Formation energy and mean nearest-neighbour distance for a set of crystals that contain titanium

The formation energy and mean nearest-neighbour distance listed here for 15 crystals that contain titanium are calculated values (MACE-MPA-0, MACE).

```json
[
  {"crystal": "TiAl5 (P-62m)", "formation energy (eV/atom)": -0.1260, "mean nearest-neighbour distance (Å)": 2.81},
  {"crystal": "TiTaRu2 (Pmma)", "formation energy (eV/atom)": -0.5420, "mean nearest-neighbour distance (Å)": 2.67},
  {"crystal": "TiNi2Sn (Heusler)", "formation energy (eV/atom)": -0.4295, "mean nearest-neighbour distance (Å)": 2.65},
  {"crystal": "Ti3Co7Mo3 (R3m)", "formation energy (eV/atom)": -0.2084, "mean nearest-neighbour distance (Å)": 2.47},
  {"crystal": "CaTiSO2 (P4/mmm)", "formation energy (eV/atom)": -2.5531, "mean nearest-neighbour distance (Å)": 2.21},
  {"crystal": "Ba2ZrTiO6 (Pmm2)", "formation energy (eV/atom)": -3.2967, "mean nearest-neighbour distance (Å)": 2.16},
  {"crystal": "Ti2SnPb3O9 (Cmmm)", "formation energy (eV/atom)": -2.1269, "mean nearest-neighbour distance (Å)": 2.11},
  {"crystal": "Ti2NbPbO6 (P4/mmm)", "formation energy (eV/atom)": -2.2004, "mean nearest-neighbour distance (Å)": 2.08},
  {"crystal": "TiMo3CN (Imm2)", "formation energy (eV/atom)": -0.3768, "mean nearest-neighbour distance (Å)": 2.08},
  {"crystal": "HfTiPb2O6 (R3m)", "formation energy (eV/atom)": -2.5881, "mean nearest-neighbour distance (Å)": 2.07},
  {"crystal": "TiNbPb2O6 (P4mm)", "formation energy (eV/atom)": -2.2689, "mean nearest-neighbour distance (Å)": 2.05},
  {"crystal": "ZrHf2TiO8 (P2/m)", "formation energy (eV/atom)": -3.4972, "mean nearest-neighbour distance (Å)": 2.05},
  {"crystal": "ZrHfTi2O8 (P1)", "formation energy (eV/atom)": -3.3928, "mean nearest-neighbour distance (Å)": 1.93},
  {"crystal": "TiAl2GaO6 (R3)", "formation energy (eV/atom)": -2.7767, "mean nearest-neighbour distance (Å)": 1.91},
  {"crystal": "MgTiO3 (C2/c)", "formation energy (eV/atom)": -3.0329, "mean nearest-neighbour distance (Å)": 1.86}
]
```

The mean nearest-neighbour distance ranges from 1.86 Å for MgTiO3 to 2.81 Å for TiAl5. In this table, a higher formation energy usually comes with a larger mean nearest-neighbour distance. The tendency fails for TiNbPb2O6 compared with Ba2ZrTiO6. Its formation energy is higher (−2.2689 eV/atom against −3.2967 eV/atom), but its mean nearest-neighbour distance is smaller (2.05 Å against 2.16 Å).